### Maximum gap near the Fermi level, defect formation energy and outward shift of the neighbours in a set of point defects in crystals that contain oxygen

This table gives calculated values of the maximum gap near the Fermi level, defect formation energy and outward shift of the neighbours for 9 point defects in crystals that contain oxygen, with every calculation done in VASP at the r2SCAN level.

| crystal | crystal structure | defect | max. gap near the Fermi level (eV) | defect formation energy (eV) | mean outward shift of neighbours (Å) |
|---|---|---|---|---|---|
| Cu3AgO2 | R-3m | Ag vacancy, cell of 23 atoms | 1.0 | 0.67 | -0.2 |
| Zn4GeSnO8 | F-43m | Sn-on-Zn antisite, cell of 28 atoms | 0.9 | 2.78 | 0.0 |
| In2O3 | R3m | O vacancy (site 2 of 3), cell of 34 atoms | 1.1 | 3.60 | -0.1 |
| KTaO3 | cubic perovskite | K vacancy, cell of 39 atoms | 2.7 | 4.91 | 0.0 |
| K2TaNbO6 | Amm2 | O vacancy (site 4 of 5), cell of 29 atoms | 2.5 | 6.14 | 0.2 |
| La2LuY3O9 | P3m1 | O vacancy (site 6 of 9), cell of 44 atoms | 3.0 | 6.78 | 0.0 |
| Y3ScO6 | R3 | O vacancy (site 1 of 2), cell of 29 atoms | 3.0 | 7.16 | 0.1 |
| BiVO4 | I4_1/a | V vacancy, cell of 23 atoms | 0.5 | 14.98 | 0.6 |
| HfO2 | Pca2_1 | Hf vacancy, cell of 23 atoms | 3.6 | 17.15 | 0.2 |

Of all the crystals in the table, the V vacancy in BiVO4 has the largest outward shift of the neighbours at 0.6 Å, while the Ag vacancy in Cu3AgO2 has the smallest outward shift of the neighbours at -0.2 Å. The outward shift of the neighbours and the defect formation energy appear to be linked, since a larger outward shift of the neighbours generally comes with a higher defect formation energy in this set. The O vacancy in K2TaNbO6 does not follow this trend, however: its outward shift of the neighbours is larger than that of the O vacancy in Y3ScO6 (0.2 Å against 0.1 Å), yet its defect formation energy, 6.14 eV, is lower than the 7.16 eV of the O vacancy in Y3ScO6.

It is assumed that the defects are neutral, and the energies correspond to exchanging atoms with the pure elements.